We calculated density of states near the Fermi level, distance to the site's neighbours, change in volume per atom and substitution energy for 7 molybdenum-doped crystals. The runs used LDA in VASP. Results are in the table.

| crystal | crystal structure | defect | DOS within 0.4 eV of the Fermi level (states/eV per atom) | mean distance to neighbours (Å) | change in volume (%) | substitution energy (eV) |
|---|---|---|---|---|---|---|
| CrAl2Fe | P4/mmm | Mo-doped, cell of 32 atoms | 0.91 | 2.7669 | 0.936 | −0.07 |
| Ti3V2Si3 | P6_3/mcm | Mo-doped, cell of 32 atoms | 0.69 | 2.5358 | 0.795 | 0.32 |
| TiTaCo6 | P4/mmm | Mo-doped, cell of 32 atoms | 1.13 | 2.4757 | −0.526 | 0.58 |
| HfN | rock salt | Mo-doped, cell of 32 atoms | 0.28 | 2.2533 | −0.752 | 3.00 |
| HfNbCN | R3m | Mo-doped, cell of 28 atoms | 0.33 | 2.2248 | −0.891 | 2.72 |
| TiTaNbC3 | P3m1 | Mo-doped, cell of 24 atoms | 0.34 | 2.1853 | −0.704 | 1.43 |
| HfTi2CN2 | P-3m1 | Mo-doped, cell of 24 atoms | 0.30 | 2.1816 | 0.290 | 2.18 |

Crystals with a higher substitution energy mostly have a smaller change in volume per atom. Mo-doped HfN and Mo-doped HfNbCN go against this. Mo-doped HfN has the higher substitution energy (3.00 eV against 2.72 eV), yet its change in volume per atom is larger: −0.752 % against −0.891 %. The change in volume per atom ranges from −0.891 % for Mo-doped HfNbCN to 0.936 % for Mo-doped CrAl2Fe.